### The volume per atom and density of crystals of space group P2_1/c

Using UPET at the PET-OMat-S+D3(BJ) level, we obtain the volume per atom and density for 19 crystals of space group P2_1/c. The table below summarizes them. Unlike the other columns, the mean atomic mass requires no calculation, since the formula determines it.

| crystal | volume per atom (Å³) | density (g/cm³) | mean atomic mass (u) |
|---|---|---|---|
| TaNO | 10.7 | 10.9 | 70.3 |
| ZnGeN2 | 12.1 | 5.7 | 41.5 |
| IrAs2 | 17.5 | 10.8 | 114.0 |
| H3SeC4 | 11.9 | 2.3 | 16.3 |
| CuAgF4 | 13.0 | 5.3 | 41.2 |
| K2Li3GaO4 | 12.2 | 3.2 | 23.3 |
| LaCuS2 | 19.8 | 5.6 | 66.6 |
| As2Se3 | 24.4 | 5.3 | 77.4 |
| SnSiO4 | 9.9 | 5.9 | 35.1 |
| HfO2 | 11.5 | 10.1 | 70.2 |
| CdH6C2 | 10.2 | 2.6 | 15.8 |
| ScOF | 11.6 | 3.8 | 26.7 |
| CuTe2Cl | 25.4 | 5.8 | 88.5 |
| H3CF | 9.2 | 1.2 | 6.8 |
| SrSiN2 | 13.6 | 4.4 | 35.9 |
| MnC2O6 | 14.5 | 2.2 | 19.4 |
| Se | 29.6 | 4.4 | 79.0 |
| CdP4 | 19.9 | 3.9 | 47.3 |
| IrP2 | 15.0 | 9.4 | 84.7 |

As a rule, though not without exception, the crystals with the larger volume per atom also show the higher mean atomic mass. One exception concerns MnC2O6 and TaNO: MnC2O6 has the larger volume per atom, 14.5 Å³ compared with 10.7 Å³, but its mean atomic mass, 19.4 u, is lower than the 70.3 u of TaNO. Another exception involves SrSiN2 and HfO2. Although SrSiN2 has the larger volume per atom of the two, 13.6 Å³ compared with 11.5 Å³, its mean atomic mass (35.9 u) is lower than that of HfO2 (70.2 u).